## Calculated ionisation energy and band gap for films that contain cadmium

Calculated ionisation energy and band gap of 6 films that contain cadmium are collected in the table. All values were obtained with LDA in Quantum ESPRESSO. The calculations start from structures previously relaxed with r2SCAN.

| crystal | crystal structure | film | ionisation energy (eV) | band gap (eV) |
|---|---|---|---|---|
| HgCdTe2(11-20) | P3m1 | 11.5 Å | 5.3 | 0.8 |
| Cd2TeSe(100) | Pmn2_1 | 8.9 Å | 5.7 | 1.2 |
| Cd2TeS(11-20) | R3m | 8.7 Å | 5.7 | 1.3 |
| CdSe(110) | zinc blende | 6.6 Å | 5.8 | 1.3 |
| CdHgS2(11-20) | R3m | 8.3 Å | 6.0 | 1.0 |
| ZnCdO2(11-20) | R3m | 6.9 Å | 6.1 | 0.8 |

In this table, the ionisation energy and the band gap vary largely independently of each other. The ionisation energy spans from 5.3 eV for HgCdTe2(11-20) to 6.1 eV for ZnCdO2(11-20).